### Elastic constant C44, shear modulus, minimum optical phonon frequency and elastic constant C12 across a set of crystals that contain aluminium

The table lists elastic constant C44, shear modulus, minimum optical phonon frequency and elastic constant C12 for 11 crystals that contain aluminium, all calculated with r2SCAN in VASP.

```
crystal	C44 (GPa)	shear modulus (GPa)	min. optical phonon at Γ (cm⁻¹)	C12 (GPa)
AlHgSbSe (R3m)	21.30	23.33	28.1	32.0
AlFe3 (Cu3Au type)	137.90	43.52	244.8	170.2
AlInBi2 (P-4m2)	25.84	19.67	34.9	20.0
Al4SbAs2P (P-42m)	54.86	42.64	93.0	53.3
AlNi3 (Cu3Au type)	150.59	99.81	219.1	165.1
Al3AsP2 (I-4m2)	64.37	49.81	116.4	32.9
MgAl4CdO8 (F-43m)	125.89	87.27	175.2	168.2
MgAl4PbO8 (F-43m)	50.38	46.75	151.5	156.0
AlAs (wurtzite)	36.06	43.62	77.8	51.4
NbAlRu2 (Heusler)	129.13	133.94	206.5	155.1
ScAl3 (Cu3Au type)	80.45	78.13	242.3	44.4
```

At the top of the range, NbAlRu2 reaches a shear modulus of 133.94 GPa. At the bottom stands AlInBi2 with 19.67 GPa. A tendency is clear: where the shear modulus is higher, the elastic constant C44 is mostly higher too. Against the trend, the elastic constant C44 of Al3AsP2 (64.37 GPa) is lower than that of AlFe3 (137.90 GPa), even though the shear modulus of Al3AsP2 is higher, 49.81 GPa against 43.52 GPa. The shear modulus hardly separates AlFe3 (43.52 GPa) from AlAs (43.62 GPa). Their elastic constant C44, however, does: 137.90 GPa for AlFe3 and 36.06 GPa for AlAs.